For 7 crystals that contain sulfur, the mean nearest-neighbour distance, longitudinal speed of sound and transverse speed of sound were calculated with PBEsol in the unnamed code and are given in the table.

| crystal | structure | mean nearest-neighbour distance (Å) | longitudinal speed of sound (km/s) | transverse speed of sound (km/s) |
|---|---|---|---|---|
| HfZnCu2S4 | I-42m | 2.300 | 4.476 | 1.788 |
| CdCu2SnSeS3 | Cm | 2.344 | 4.492 | 2.172 |
| Na2H6SeSO10 | P1 | 1.355 | 4.147 | 2.245 |
| CuInS2 | I-42d | 2.333 | 4.803 | 2.350 |
| SrAlGaS4 | P4/nbm | 2.385 | 4.666 | 2.713 |
| Ga4Cu2P2SeS3 | C2 | 2.306 | 5.460 | 2.954 |
| AlGaS5 | I-4 | 2.306 | 4.720 | 3.037 |

AlGaS5 has the highest transverse speed of sound in the set, 3.037 km/s, while HfZnCu2S4 has the lowest transverse speed of sound, 1.788 km/s. Most crystals with a higher longitudinal speed of sound also show a higher transverse speed of sound. The tendency does not hold for HfZnCu2S4 and Na2H6SeSO10. Although HfZnCu2S4 has a higher longitudinal speed of sound, 4.476 km/s against 4.147 km/s, its transverse speed of sound of 1.788 km/s is lower than the 2.245 km/s of Na2H6SeSO10. The 3 crystals that contain gallium have a mean transverse speed of sound of 2.901 km/s. The others have a mean transverse speed of sound of 2.139 km/s.